## Crystals of space group R3m that contain tellurium: elastic constant C11 and transverse speed of sound

The table that follows gathers 13 crystals of space group R3m that contain tellurium together with their elastic constant C11 and transverse speed of sound. The values are not measured but calculated, with PET-MAD-S 1.6+D3(BJ) as implemented in UPET 0.3.1.

\begin{tabular}{lrr}
\hline
crystal & C11 (GPa) & transverse speed of sound (km/s) \\
\hline
Zn5Te3Se2 & 94.3 & 2.2 \\
Zn2TeSe & 95.3 & 2.2 \\
ZnTe & 84.5 & 2.1 \\
Zn2Cd3Te5 & 67.7 & 1.7 \\
ZnCd4Te3Se2 & 69.1 & 1.6 \\
MgCd4Te3Se2 & 64.0 & 1.6 \\
ZnHgTeSe & 69.2 & 1.6 \\
Cd2TeSe & 65.8 & 1.6 \\
MgHgTeSe & 66.7 & 1.6 \\
Zn2Cd3Te3S2 & 72.2 & 1.5 \\
Cd4HgTe3Se2 & 65.0 & 1.5 \\
Cd3Hg2Te5 & 58.2 & 1.2 \\
Hg2TeSe & 63.4 & 1.2 \\
\hline
\end{tabular}

On the whole, crystals with a higher elastic constant C11 also have a higher transverse speed of sound, although the rule is not without exceptions. A counterexample: Zn2Cd3Te3S2 (elastic constant C11 72.2 GPa, transverse speed of sound 1.5 km/s) and MgCd4Te3Se2 (elastic constant C11 64.0 GPa, transverse speed of sound 1.6 km/s). The elastic constant C11 of Zn2Cd3Te3S2 is higher, yet its transverse speed of sound is lower.

Among the crystals that contain zinc, of which there are 7, the elastic constant C11 averages 78.9 GPa, while among the rest it averages 63.9 GPa. The highest elastic constant C11 in the table belongs to Zn2TeSe and the lowest to Cd3Hg2Te5. Along Zn2TeSe 95.3 GPa, Cd2TeSe 65.8 GPa, Hg2TeSe 63.4 GPa, with one element replaced by the next one down its group each time, the elastic constant C11 decreases without interruption.